Calculated gap between filled and empty levels and distance to the site's neighbours of nitrogen-doped crystals that contain phosphorus

We start with a table of 9 nitrogen-doped crystals that contain phosphorus. Its columns show the gap between filled and empty levels and distance to the site's neighbours, each calculated with VASP at the r2SCAN level.

| crystal | crystal structure | defect | gap between filled and empty levels (eV) | mean distance to neighbours (Å) |
|---|---|---|---|---|
| AlGa3P4 | Cm | N-doped, cell of 32 atoms | 1.6 | 2.03 |
| Na2PHO4 | P2_1 | N-doped, cell of 32 atoms | 1.6 | 1.60 |
| In4AsP3 | P-43m | N-doped, cell of 32 atoms | 0.5 | 2.24 |
| Al2Ga2As3P | P-4m2 | N-doped, cell of 32 atoms | 0.8 | 2.02 |
| AlGa2SbP2 | P3m1 | N-doped, cell of 24 atoms | 0.0 | 2.09 |
| GaAlP2 | R3m | N-doped, cell of 28 atoms | 0.9 | 1.96 |
| Al3As2P | I-4m2 | N-doped, cell of 30 atoms | 1.7 | 2.00 |
| AlIn3As2P2 | Pmm2 | N-doped, cell of 32 atoms | 0.6 | 2.23 |
| Ga3InAs2P2 | R3m | N-doped, cell of 32 atoms | 0.0 | 2.16 |

- Of the crystals in the table, N-doped In4AsP3 has the largest distance to the site's neighbours, at 2.24 Å, and N-doped Na2PHO4 has the smallest, at 1.60 Å.
- There is a tendency here: the larger the gap between filled and empty levels, the smaller the distance to the site's neighbours. It does not hold for every pair.
- Compare N-doped AlIn3As2P2 with N-doped AlGa2SbP2. Although N-doped AlIn3As2P2 has the larger gap between filled and empty levels of the two (0.6 eV and 0.0 eV), its distance to the site's neighbours of 2.23 Å is larger than the 2.09 Å of N-doped AlGa2SbP2.
- Among the crystals in the table, 3 contain indium. Their mean distance to the site's neighbours is 2.21 Å, whereas the mean for the others is 1.95 Å.